**A comparison of defect formation energy and maximum shift of a host atom for point defects in crystals that contain carbon**

The 11 point defects in crystals that contain carbon in the table below are compared by their defect formation energy and maximum shift of a host atom, which were computed with SevenNet 0.13.0 at the SevenNet-0 level.

| crystal | crystal structure | defect | defect formation energy (eV) | max. shift of a host atom (Å) |
|---|---|---|---|---|
| SiC | zinc blende | Si vacancy, cell of 31 atoms | 7.82 | 0.2 |
| MoSiC2 | P3m1 | Si vacancy (site 1 of 2), cell of 31 atoms | 7.43 | 0.3 |
| GeC7 | P-43m | Li interstitial, cell of 33 atoms | 4.51 | 0.2 |
| NbC | NiAs type | Nb vacancy, cell of 35 atoms | 3.86 | 0.1 |
| Ti4InSbC2 | P-6m2 | Ti vacancy (site 2 of 2), cell of 31 atoms | 3.74 | 0.1 |
| Zr3Hf2CN4 | R3m | N vacancy (site 2 of 4), cell of 29 atoms | 3.57 | 0.1 |
| TaGaC2 | R3m | Ga-on-Ta antisite, cell of 28 atoms | 2.04 | 0.1 |
| Zr2Nb3CN4 | Cm | Nb-on-Zr antisite (next to 6 N), cell of 30 atoms | 1.74 | 0.1 |
| HfNb3Al2C2 | P3m1 | Nb-on-Hf antisite, cell of 32 atoms | 0.23 | 0.1 |
| TaNbC2 | Pmm2 | Nb-on-Ta antisite, cell of 32 atoms | 0.17 | 0.0 |
| Ti4C3N | Pm-3m | N-on-C antisite, cell of 32 atoms | −1.89 | 0.0 |

The defect formation energy and the maximum shift of a host atom appear to be linked, since a higher defect formation energy generally comes with a larger maximum shift of a host atom in this set. The Si vacancy in SiC does not follow this trend, however: its defect formation energy is higher than that of the Si vacancy in MoSiC2 (7.82 eV against 7.43 eV), yet its maximum shift of a host atom, 0.2 Å, is smaller than the 0.3 Å of the Si vacancy in MoSiC2.